The table lists defect formation energy, maximum shift of a host atom and outward shift of the neighbours for 18 point defects in crystals that contain titanium. All values were calculated with PET-OMat-S+D3(BJ) in UPET.

```
crystal     crystal structure                                                                      defect  defect formation energy (eV)  max. shift of a host atom (Å)  mean outward shift of neighbours (Å)
HfTiO4                   Pmma                                                Hf vacancy, cell of 23 atoms                        15.862                          1.457                                  -0.1
TiHg4GeSe8                 C2                                  Hg vacancy (site 2 of 3), cell of 27 atoms                         1.527                          1.307                                  -0.3
TiSn3Se4S4               P3m1                                                Ti vacancy, cell of 47 atoms                         4.864                          1.127                                   0.3
TiSiN2O                    Cc                         N vacancy (next to 2 Si and 1 Ti), cell of 29 atoms                         4.001                          0.570                                  -0.2
Hf3TiS8                  P2/m                                   S vacancy (site 2 of 3), cell of 23 atoms                         2.836                          0.375                                   0.3
TiSiC2                 P6_3mc                         C vacancy (next to 3 Si and 1 Ti), cell of 31 atoms                         1.497                          0.304                                   0.0
TiSnSeS3                 P3m1                                   S vacancy (site 3 of 3), cell of 23 atoms                         2.401                          0.297                                   0.3
Hf2TiS6                  C2/m                         S vacancy (next to 2 Hf and 1 Ti), cell of 26 atoms                         3.046                          0.296                                   0.3
TiSiO4                   Cmmm  Ti-on-Si antisite, −2% biaxial strain in the (001) plane, cell of 24 atoms                        -0.690                          0.196                                   0.1
Li5TiP3                  C2/c                                         Li-on-Ti antisite, cell of 36 atoms                         3.363                          0.168                                   0.1
Ti2BrN2Cl                 R3m                                          N-on-Cl antisite, cell of 24 atoms                         4.861                          0.153                                   0.0
TiS2                    Fd-3m                                                Ti vacancy, cell of 23 atoms                         3.118                          0.120                                   0.0
Ba2ZrTiO6               Fm-3m                                                Ti vacancy, cell of 39 atoms                        15.087                          0.107                                   0.1
ZrTi2S6                 P-3m1                                         Zr-on-Ti antisite, cell of 36 atoms                        -0.771                          0.097                                   0.1
Ti2Ge2SeS                P4mm            Ge-on-Ti antisite (next to 4 Ge, 1 S and 4 Se), cell of 24 atoms                         3.644                          0.092                                   0.0
TiAlIrRu                 P4mm                                         Ti-on-Al antisite, cell of 32 atoms                         0.305                          0.067                                   0.0
ZrTiS4                  P-3m1                                                Zr vacancy, cell of 23 atoms                         8.900                          0.049                                   0.0
TiPtGe           half-Heusler                                                Ge vacancy, cell of 23 atoms                         4.042                          0.026                                   0.0
```

There is no clear pattern between the maximum shift of a host atom and the outward shift of the neighbours in this data. The maximum shift of a host atom spans from 0.026 Å for the Ge vacancy in TiPtGe to 1.457 Å for the Hf vacancy in HfTiO4.

Defects are treated as neutral. The reference for exchanged atoms is the pure elements.